Formation energy and mean nearest-neighbour distance of crystals that contain tin

The table lists the formation energy and mean nearest-neighbour distance of 14 crystals that contain tin, calculated with r2SCAN in VASP. No calculation is needed for the mean atomic mass, which follows from the formula.

| crystal | formation energy (eV/atom) | mean nearest-neighbour distance (Å) | mean atomic mass (u) |
|---|---|---|---|
| CuAgPdSn (Pm) | −0.1375 | 2.75 | 99.1 |
| Ba3HfSn2O9 (P-3m1) | −2.9335 | 2.24 | 64.8 |
| Sn4Te3Se (C2/m) | −0.2922 | 3.09 | 117.1 |
| TiSn3Te2Se2S4 (C2/m) | −0.5723 | 2.60 | 78.8 |
| InAg3Au3Sn (P3m1) | −0.0599 | 2.93 | 143.5 |
| Si2Ge2SnPb (Cm) | 0.1711 | 2.48 | 87.9 |
| Sn2PbC3 (P3m1) | 0.9284 | 2.20 | 80.1 |
| MgSn3C4N8 (R-3m) | −0.0395 | 1.53 | 33.8 |
| CdAg2SnTe4 (I-42m) | −0.2693 | 2.79 | 119.7 |
| GeSn3C2 (Cm) | 0.6988 | 2.28 | 75.5 |
| Si5Sn2Pb (P-42m) | 0.2204 | 2.48 | 73.1 |
| Ge2SnSe3 (P4/mmm) | −0.2007 | 2.82 | 83.5 |
| GeSnPb3C3 (Pmm2) | 1.0558 | 2.33 | 106.1 |
| ZrWSn2Se4S4 (P2) | −0.6981 | 2.53 | 79.7 |

Sn4Te3Se has the largest mean nearest-neighbour distance in the table, 3.09 Å, and MgSn3C4N8 the smallest, 1.53 Å. In most cases, the crystal with the higher mean atomic mass also has the larger mean nearest-neighbour distance. Counterexample: Sn2PbC3 and Si5Sn2Pb. Mean atomic mass: 80.1 u and 73.1 u. Mean nearest-neighbour distance: 2.20 Å and 2.48 Å. So Sn2PbC3 has the higher mean atomic mass and yet the smaller mean nearest-neighbour distance.